# Table of band gap and maximum zone-centre phonon frequency without LO shift for crystals that contain selenium

Listed below are 9 crystals that contain selenium together with their band gap and maximum zone-centre phonon frequency without LO shift, as obtained from calculations with vdW-DF-cx in SIESTA 5.4.2.

```
crystal                     band gap (eV)  max. phonon at Γ, no LO shift (cm⁻¹)
TiSe2 (CdI2 type)                   0.000                                   295
HgPbTeSe (R3m)                      0.275                                   151
CsNbSe3 (cubic perovskite)          0.000                                   192
HfSiSe (P4/nmm)                     0.000                                   342
ZnCdSe2 (R3m)                       0.803                                   223
WSe2 (P6_3/mmc)                     0.942                                   299
GaSe (P6_3/mmc)                     0.797                                   304
ZrHfSe4 (C2/m)                      0.252                                   237
BaSe3 (P-42_1m)                     0.953                                   224
```

Although the band gap of ZnCdSe2 (0.803 eV) is close to that of GaSe (0.797 eV), the two differ clearly in maximum zone-centre phonon frequency without LO shift, with 223 cm⁻¹ against 304 cm⁻¹. For the crystals considered here, the band gap and the maximum zone-centre phonon frequency without LO shift vary largely independently of each other.